Extinction coefficient at 193 nm and refractive index at 193 nm of crystals with the cubic perovskite structure

Using r2SCAN (shifted to the HSE06 gap) in VASP 6.6.1, we calculated the extinction coefficient at 193 nm and refractive index at 193 nm of 6 crystals with the cubic perovskite structure, and the results are listed below. Unlike the other columns, the mean atomic mass comes straight from the formula rather than from the calculations.

| crystal | extinction coefficient at 193 nm | mean atomic mass (u) | refractive index at 193 nm |
|---|---|---|---|
| PbTiO3 | 1.63 | 61 | 2.65 |
| PbZrO3 | 1.63 | 69 | 2.74 |
| SnPbO3 | 1.60 | 75 | 2.10 |
| HfPbO3 | 1.30 | 87 | 2.64 |
| BaSnO3 | 0.18 | 61 | 2.30 |
| SrSiO3 | 0.09 | 33 | 2.07 |

Of all entries, PbZrO3 has the highest refractive index at 193 nm at 2.74, and SrSiO3 has the lowest refractive index at 193 nm at 2.07. Crystals with a higher extinction coefficient at 193 nm tend to have a higher refractive index at 193 nm as well, though there are exceptions.

Counterexample: SnPbO3, extinction coefficient at 193 nm 1.60, refractive index at 193 nm 2.10, against HfPbO3, extinction coefficient at 193 nm 1.30, refractive index at 193 nm 2.64. The extinction coefficient at 193 nm is higher for SnPbO3, the refractive index at 193 nm lower. PbZrO3 and SnPbO3 have nearly the same extinction coefficient at 193 nm (1.63 and 1.60), but their refractive index at 193 nm differs clearly: 2.74 against 2.10.